Calculated minimum direct gap, mean nearest-neighbour distance and ionisation energy of films with (11-20) faces

This table collects calculated minimum direct gap, mean nearest-neighbour distance and ionisation energy for 9 films with (11-20) faces, obtained with LDA in SIESTA.

| crystal | crystal structure | film | minimum direct gap (eV) | mean nearest-neighbour distance (Å) | ionisation energy (eV) |
|---|---|---|---|---|---|
| Ga3As2P(11-20) | P3m1 | 3.9 Å | 1.90 | 2.345 | 5.39 |
| CdHgSeS(11-20) | R3m | 4.2 Å | 1.75 | 2.488 | 5.86 |
| Cd2TeSe(11-20) | P3m1 | 8.9 Å | 1.62 | 2.636 | 5.79 |
| Ba2PCl(11-20) | R-3m | 11.4 Å | 0.81 | 3.065 | 2.67 |
| ScN(11-20) | P6_3/mmc | 5.5 Å | 0.96 | 2.044 | 3.18 |
| VTlC2(11-20) | R3m | 3.5 Å | 0.41 | 1.895 | 4.11 |
| CdSnAs2(11-20) | R-3m | 4.0 Å | 1.35 | 2.523 | 5.11 |
| KYF4(11-20) | R-3m | 5.9 Å | 6.51 | 2.217 | 7.77 |
| CaSiGe(11-20) | R3m | 9.7 Å | 0.32 | 2.585 | 3.25 |

In this table, mean nearest-neighbour distance and ionisation energy show no clear relation.